A survey of films with (010) faces that contain oxygen: computed mean nearest-neighbour distance, surface energy, electron affinity and band gap

The table below collects the mean nearest-neighbour distance, surface energy, electron affinity and band gap of 13 films with (010) faces that contain oxygen, all of which were calculated at the PBE level with VASP.

| crystal | crystal structure | film | mean nearest-neighbour distance (Å) | surface energy (J/m²) | electron affinity (eV) | band gap (eV) |
|---|---|---|---|---|---|---|
| GeSnO4(010) | P2_1/c | 7.5 Å | 1.8893 | 1.219 | 6.447 | 1.056 |
| Zn2CdO3(010) | Imm2 | 15.3 Å | 2.0060 | 0.809 | 5.471 | 0.597 |
| LiNO2(010) | Imm2 | 12.9 Å | 1.4845 | 0.231 | 5.155 | 1.894 |
| ZnCdO2(010) | Pmc2_1 | 6.1 Å | 1.9958 | 0.681 | 4.889 | 0.950 |
| Cd2SiO4(010) | Pbam | 9.7 Å | 1.9288 | 1.091 | 4.654 | 0.574 |
| TiO2(010) | Pbcn | 8.4 Å | 1.8471 | 0.797 | 4.524 | 2.607 |
| MgZnO2(010) | Pmc2_1 | 17.0 Å | 1.9571 | 0.914 | 4.298 | 2.026 |
| HfTiO4(010) | P2_1/m | 3.6 Å | 1.8748 | 0.426 | 4.056 | 3.756 |
| Ta2O5(010) | Cmmm | 6.6 Å | 1.9392 | 0.618 | 3.695 | 1.916 |
| Li2AlGaO4(010) | C2/m | 5.8 Å | 1.8659 | 1.530 | 3.171 | 3.114 |
| SiO2(010) | Cc | 4.4 Å | 1.6407 | 0.544 | 2.910 | 5.354 |
| MgBe3O4(010) | Cm | 7.1 Å | 1.6361 | 0.822 | 1.909 | 3.883 |
| La2LuYO6(010) | Cm | 3.8 Å | 2.1744 | 0.846 | 1.669 | 2.845 |

The band gap spans the range from 0.574 eV for Cd2SiO4(010) to 5.354 eV for SiO2(010). On the whole, the electron affinity and the band gap move in opposite directions: where the electron affinity is larger, the band gap is usually smaller.

A counterexample is provided by GeSnO4(010), whose electron affinity is larger than that of Cd2SiO4(010) (6.447 eV against 4.654 eV) while its band gap is larger (1.056 eV against 0.574 eV). Likewise, TiO2(010) has a larger electron affinity than Ta2O5(010), with 4.524 eV against 3.695 eV, but its band gap of 2.607 eV is nonetheless larger than that of Ta2O5(010), which is 1.916 eV. The 3 crystals that contain cadmium have a mean band gap of 0.707 eV, compared with 2.845 eV for the remainder.